The values below were calculated, not measured. They cover change in volume per atom and distance to the site's neighbours for 14 point defects in crystals that contain zirconium and were obtained with PBE+D3(BJ) in VASP 6.6.1.

```
crystal      crystal structure                                                              defect  change in volume (%)  mean distance to neighbours (Å)
ZrTeSe                   P-6m2                                                            12.5% As                 0.997                           2.6241
ZrHf3Se5S3                P3m1                                          Sc-doped, cell of 36 atoms                −0.924                           2.6292
ZrWS4                    P-6m2                                          In-doped, cell of 24 atoms                −0.298                           2.6034
ZrHf2Se3S3                P3m1                                                            12.5% Nb                −1.065                           2.5667
ZrTe2                CdI2 type                 5.56% Br, −0.75% biaxial strain in the (0001) plane                 0.361                           2.8032
ZrHf3Se8                 P-3m1                                                             12.5% I                 2.286                           2.9416
ZrHf2Te2Se4               C2/m                                                            8.33% Sb                −0.474                           2.8829
ZrSnTe2S2                 P3m1                                          Ta-doped, cell of 24 atoms                −1.705                           2.4815
ZrSnSe3S                  P3m1  Br-doped, −1% biaxial strain in the (0001) plane, cell of 24 atoms                 0.355                           2.8050
ZrHfSeS3                  P3m1                                          Te-doped, cell of 24 atoms                 3.117                           2.8829
ZrCl3                 P6_3/mcm                                                            16.7% Ti                −1.030                           2.4614
ZrHfTe2S2                 P3m1                                                               25% I                 0.252                           2.9381
ZrHf2S6                  P-3m1                                          Se-doped, cell of 36 atoms                 0.619                           2.6627
ZrSnSe4                   P2/m                                          Sb-doped, cell of 24 atoms                 0.819                           3.0018
```

The change in volume per atom ranged from −1.705 % for Ta-doped ZrSnTe2S2 to 3.117 % for Te-doped ZrHfSeS3. Where the change in volume per atom was larger, the distance to the site's neighbours was mostly larger too. Against this tendency, ZrTeSe with 12.5% As had a larger change in volume per atom than ZrHf2Te2Se4 with 8.33% Sb (0.997 % and −0.474 %) but a smaller distance to the site's neighbours (2.6241 Å and 2.8829 Å).